**Point defects in crystals that contain silicon: maximum shift of a host atom, outward shift of the neighbours and defect formation energy**

The table below lists the maximum shift of a host atom, outward shift of the neighbours and defect formation energy of 17 point defects in crystals that contain silicon. I calculate all values with SevenNet-l3i5 in SevenNet.

```
crystal      crystal structure                                                                                                defect  max. shift of a host atom (Å)  mean outward shift of neighbours (Å)  defect formation energy (eV)
Si5Ge2C3                    C2                                                             C vacancy (site 1 of 2), cell of 29 atoms                            1.4                                -0.195                           0.5
HfSiC2                  P6_3mc  Si-on-C antisite (next to 1 Hf and 3 Si), +0.8% biaxial strain in the (0001) plane, cell of 32 atoms                            0.9                                 0.412                          -1.0
SiPbC2                    P3m1                                                            Si vacancy (site 2 of 3), cell of 35 atoms                            0.6                                 0.445                           6.3
Ga2SiO5                   Pnma                                                             O vacancy (site 2 of 4), cell of 31 atoms                            0.5                                -0.332                           4.7
ZrSiC2                     R3m                                                                    C-on-Si antisite, cell of 28 atoms                            0.4                                -0.361                           4.5
NiSi                     P2_13                                                                   Ni-on-Si antisite, cell of 32 atoms                            0.3                                 0.151                          -2.0
CoPt3Si2Ge2                 Pm                                                     Co-on-Si antisite (6-fold site), cell of 32 atoms                            0.2                                 0.104                           1.8
TaSi4C5                   P3m1                                                      C-on-Si antisite (site 3 of 4), cell of 40 atoms                            0.2                                -0.184                           4.4
SiC                     I4/mmm                                   Si vacancy, +2% biaxial strain in the (001) plane, cell of 31 atoms                            0.2                                 0.152                           1.2
Ni5Pt3Si8                   Cm                                                            Si vacancy (site 2 of 6), cell of 31 atoms                            0.2                                -0.007                           1.3
CaMgSi                    Pnma                                                                   Mg-on-Si antisite, cell of 24 atoms                            0.1                                 0.116                           1.8
SnSiO4                 P-42_1m                                                                          Sn vacancy, cell of 23 atoms                            0.1                                 0.088                           9.6
W2MoSi6                   C2/m                                             Si vacancy (next to 3 Mo, 5 Si and 2 W), cell of 26 atoms                            0.1                                -0.031                           1.2
SiGe                      Pmma                                                                   Si-on-Ge antisite, cell of 32 atoms                            0.0                                -0.044                           0.0
Si4Ge3Sn                   R3m                                                     Si-on-Ge antisite (site 2 of 3), cell of 32 atoms                            0.0                                -0.042                           0.0
VCoSi             half-Heusler                                                                    Co-on-V antisite, cell of 24 atoms                            0.0                                 0.004                           1.1
TiTaSi4                   F222                                                                   Ti-on-Ta antisite, cell of 36 atoms                            0.0                                -0.014                          -0.4
```

Sorting by outward shift of the neighbours does not bring the defect formation energy into any clear order in this set. The Si vacancy in SiPbC2 has the largest outward shift of the neighbours in the table, 0.445 Å, and the C-on-Si antisite in ZrSiC2 the smallest, -0.361 Å.

The defects are neutral, and their energies refer to atoms exchanged with the pure elements.